### Sheets that contain sulfur, calculated band gap, ionisation energy and electron affinity

Values of band gap, ionisation energy and electron affinity for 18 sheets that contain sulfur follow. They were calculated with optB88-vdW in CP2K 2026.2. All calculations used structures relaxed earlier with PBE+D3(BJ).

| crystal | form | band gap (eV) | ionisation energy (eV) | electron affinity (eV) |
|---|---|---|---|---|
| TiWMoS6 | single layer | 0.320 | 6.33 | 6.013 |
| HfTiS4 | single layer | 0.431 | 6.38 | 5.953 |
| TiSn2S6 | 2 layers | 0.536 | 6.71 | 6.177 |
| PtS2 | 3 layers | 0.589 | 5.59 | 5.005 |
| Hf2Se3S | 2 layers | 0.635 | 5.91 | 5.271 |
| BiSbTe2S | turned 180°, Te over Sb | 0.655 | 5.15 | 4.492 |
| BiSbS3 | 3 layers | 0.673 | 6.19 | 5.514 |
| MoTeS | 2 layers | 0.875 | 6.09 | 5.213 |
| PtSn2Se2S4 | 2 layers | 0.965 | 6.20 | 5.238 |
| Hf3SeS5 | single layer | 1.069 | 6.36 | 5.286 |
| In3Se2S | 2 layers | 1.074 | 6.04 | 4.962 |
| ZrHfS4 | 2 layers | 1.087 | 6.75 | 5.664 |
| WS2 | 3 layers | 1.131 | 5.35 | 4.222 |
| ZrHf2S6 | single layer | 1.208 | 6.78 | 5.569 |
| ZrHfSn2S8 | single layer | 1.328 | 6.84 | 5.515 |
| InS | turned 180°, S over S | 1.430 | 6.50 | 5.073 |
| WMo2S6 | single layer | 1.820 | 6.06 | 4.240 |
| W2MoS6 | single layer | 1.858 | 5.98 | 4.120 |

In most cases a crystal with a larger electron affinity also has a higher ionisation energy. Compared with InS, BiSbS3 has the larger electron affinity (5.514 eV against 5.073 eV), yet its ionisation energy of 6.19 eV is lower than the 6.50 eV of InS. The ionisation energy is highest for ZrHfSn2S8 (6.84 eV) and lowest for BiSbTe2S (5.15 eV). The mean ionisation energy is 6.79 eV among the 3 crystals that contain zirconium and 6.06 eV among the others.